### Mean nearest-neighbour distance, maximum zone-centre phonon frequency without LO shift and formation energy of crystals of space group P-6m2

Here we look at 10 crystals of space group P-6m2. Their mean nearest-neighbour distance, maximum zone-centre phonon frequency without LO shift and formation energy were calculated in UPET with PET-MAD-S 1.6, and the table below shows the results. The mean atomic mass in the table is not a result of the calculations, since it follows directly from the chemical formula.

| crystal | mean atomic mass (u) | mean nearest-neighbour distance (Å) | max. phonon at Γ, no LO shift (cm⁻¹) | formation energy (eV/atom) |
|---|---|---|---|---|
| Mg2MoBrN2 | 42.08 | 2.169 | 633.1 | -0.699 |
| TiNb5N6 | 49.70 | 2.191 | 673.5 | -1.440 |
| ZrMo2N3 | 54.19 | 2.176 | 635.1 | -0.797 |
| AlMo4SiN2 | 58.36 | 2.296 | 574.1 | -0.337 |
| BaAlSi | 64.13 | 2.852 | 417.8 | -0.480 |
| HfGaAs2F | 83.41 | 2.394 | 298.3 | -1.007 |
| Ba2Ag2CS | 89.08 | 2.708 | 232.8 | -0.188 |
| Cs4PCl | 99.68 | 3.532 | 147.6 | -0.896 |
| Zn2In3Ag3 | 99.85 | 2.836 | 166.2 | 0.033 |
| SnPbAs2 | 118.94 | 2.818 | 169.5 | 0.132 |

- As for the maximum zone-centre phonon frequency without LO shift, the two ends of the range are marked by TiNb5N6 with 673.5 cm⁻¹ and by Cs4PCl with 147.6 cm⁻¹.
- If you plot the mean atomic mass against the maximum zone-centre phonon frequency without LO shift, most points follow a falling trend, so a higher maximum zone-centre phonon frequency without LO shift usually means a lower mean atomic mass.
- You can see an exception in SnPbAs2 and Cs4PCl: SnPbAs2 has the higher maximum zone-centre phonon frequency without LO shift of the two, 169.5 cm⁻¹ compared with 147.6 cm⁻¹, and still its mean atomic mass (118.94 u) is higher than that of Cs4PCl (99.68 u).
- For the 4 crystals in the table that contain nitrogen, the maximum zone-centre phonon frequency without LO shift averages 629.0 cm⁻¹. The other crystals have a mean maximum zone-centre phonon frequency without LO shift of 238.7 cm⁻¹.